Calculated here with PET-MAD-S 1.6 in UPET 0.3.1: shear modulus, elastic constant C33 and formation energy of 10 crystals of three elements, one row per crystal.

| crystal | shear modulus (GPa) | C33 (GPa) | formation energy (eV/atom) |
|---|---|---|---|
| ZrTi4N5 (I4/mmm) | 146 | 511.88 | -1.943 |
| Ti4CN2 (I4/mmm) | 139 | 382.32 | -1.558 |
| Hf6CN5 (P-3m1) | 140 | 361.52 | -1.803 |
| GaInN2 (P3m1) | 74 | 316.78 | -0.320 |
| Ti4Al5Ag (P4/mmm) | 58 | 156.30 | -0.379 |
| AlWC2 (P3m1) | 45 | 142.31 | 0.182 |
| Y2CF (R-3m) | 63 | 129.42 | -1.799 |
| GaIn4As5 (R3m) | 27 | 109.93 | -0.375 |
| AlIn4Sb5 (R3m) | 22 | 85.20 | -0.234 |
| Na2Zr3Cl8 (R3m) | 14 | 49.59 | -1.908 |

Crystals with a higher elastic constant C33 tend to have a higher shear modulus as well, though not in every case. Not every pair follows the tendency. The elastic constant C33 of Ti4CN2 is higher than that of Hf6CN5 (382.32 GPa versus 361.52 GPa), while its shear modulus of 139 GPa is lower than the 140 GPa of Hf6CN5. Those that contain nitrogen, 4 in number, average an elastic constant C33 of 393.12 GPa. For the other crystals the mean is 112.12 GPa. At the top of the range sits ZrTi4N5, with an elastic constant C33 of 511.88 GPa. Na2Zr3Cl8 is at the bottom with 49.59 GPa.